This table brings together 8 crystals that contain molybdenum and reports their density of states near the Fermi level and Fermi velocity, which we compute with PBE in Quantum ESPRESSO. A prior relaxation with r2SCAN supplies the crystal structures for these calculations. Unlike the other columns, the mean atomic mass needs no calculation, since the formula fixes it.

```
crystal  structure  mean atomic mass (u)  DOS within 0.2 eV of the Fermi level (states/eV per atom)  mean Fermi velocity (×10⁵ m/s)
NaMoSO         R3m                  41.7                                                      0.416                             4.5
ZrMoN2        R-3m                  53.8                                                      0.528                             4.8
CuMo        P4/nmm                  79.7                                                      0.617                             4.1
CuRuMo2       P4mm                  89.1                                                      1.028                             2.5
CuRhMo2       P4mm                  89.6                                                      1.221                             2.3
CuIrMo2       P4mm                 111.9                                                      1.219                             2.2
CuPtMo2       P4mm                 112.6                                                      0.741                             2.8
WMo3          R-3m                 117.9                                                      0.577                             7.5
```

CuIrMo2 has the lowest Fermi velocity of the set and WMo3 the highest, with 2.2 ×10⁵ m/s and 7.5 ×10⁵ m/s. On the whole, the density of states near the Fermi level falls as the Fermi velocity rises: where the Fermi velocity is higher, the density of states near the Fermi level is mostly lower. WMo3 and NaMoSO run against this trend: WMo3 has the higher Fermi velocity (7.5 ×10⁵ m/s against 4.5 ×10⁵ m/s), yet its density of states near the Fermi level is higher, 0.577 states/eV per atom against 0.416 states/eV per atom. Averaged over the 5 crystals that contain copper, the Fermi velocity comes to 2.8 ×10⁵ m/s, compared with 5.6 ×10⁵ m/s for the rest.